The table below lists the density and mean nearest-neighbour distance of 8 crystals of space group P31m, as calculated with PET-MAD-S 1.6+D3(BJ) in UPET 0.3.1. The column for mean atomic mass is included for comparison. It is fixed by the formula rather than obtained from the calculations.

```
crystal         density (g/cm³)  mean atomic mass (u)  mean nearest-neighbour distance (Å)
AlGa2In9Te3Se9            5.394                  95.6                                 2.63
GeSn2Se3S3                5.059                  71.5                                 2.53
Zn2Cd2TeSe2S              5.424                  84.1                                 2.49
Ga6In6TeSe9S2             5.155                  83.7                                 2.54
Al2GaIn9Te3Se9            5.297                  93.8                                 2.63
ZnBe3Cd2Te3Se3            5.371                  78.1                                 2.37
Mg3Cd3TeS5                3.857                  58.2                                 2.50
Mg3Cd3Te5S                4.703                  90.0                                 2.67
```

Crystals with a larger mean nearest-neighbour distance mostly have a higher mean atomic mass as well. Not every pair fits, however. For GeSn2Se3S3 and Zn2Cd2TeSe2S the mean nearest-neighbour distance is 2.53 Å and 2.49 Å, and the mean atomic mass is 71.5 u and 84.1 u, so the larger mean nearest-neighbour distance here goes with the lower mean atomic mass.

Compare Zn2Cd2TeSe2S and Mg3Cd3TeS5. Their mean nearest-neighbour distance is almost equal, at 2.49 Å and 2.50 Å, whereas the mean atomic mass is 84.1 u for the one and 58.2 u for the other. Looking down the column for mean nearest-neighbour distance, we find the largest value for Mg3Cd3Te5S (2.67 Å) and the smallest for ZnBe3Cd2Te3Se3 (2.37 Å).